We calculated density, formation energy and volume per atom for 10 crystals that contain copper. The runs used PBEsol in VASP 6.6.1. Results are in the table. Unlike the other columns, mean atomic mass is not a calculated value. It is set by the formula.

| crystal | mean atomic mass (u) | density (g/cm³) | formation energy (eV/atom) | volume per atom (Å³) |
|---|---|---|---|---|
| TiCu4GeS6 (Cm) | 47 | 4.36 | -0.5642 | 17.98 |
| MgCdCu4Sn2S8 (P-42m) | 55 | 4.48 | -0.5329 | 20.49 |
| MgZnCu6 (P4/mmm) | 59 | 7.93 | -0.0549 | 12.32 |
| LaCu2Sn2 (P4/nmm) | 101 | 8.02 | -0.5071 | 20.85 |
| CoCuTeSe (R3m) | 82 | 8.14 | -0.0413 | 16.79 |
| Ni2Cu7Sn2Sb (P-3m1) | 77 | 9.38 | -0.0086 | 13.59 |
| Co5NiCu2 (P2/m) | 60 | 9.41 | 0.0712 | 10.60 |
| NiCuPtMo9 (P4mm) | 98 | 11.27 | 0.0628 | 14.50 |
| InCuAu (P6_3/mmc) | 125 | 12.62 | -0.0355 | 16.46 |
| Ni6CuAu5 (Pmm2) | 117 | 12.93 | 0.2477 | 14.99 |

LaCu2Sn2 has the largest volume per atom in the table, at 20.85 Å³. Co5NiCu2 has the smallest, at 10.60 Å³. The trend is negative. Crystals whose volume per atom is larger usually show a lower formation energy. The trend fails for Ni6CuAu5 and MgZnCu6. Of the two, Ni6CuAu5 has the larger volume per atom, at 14.99 Å³ against 12.32 Å³. Yet its formation energy of 0.2477 eV/atom is higher than the -0.0549 eV/atom of MgZnCu6.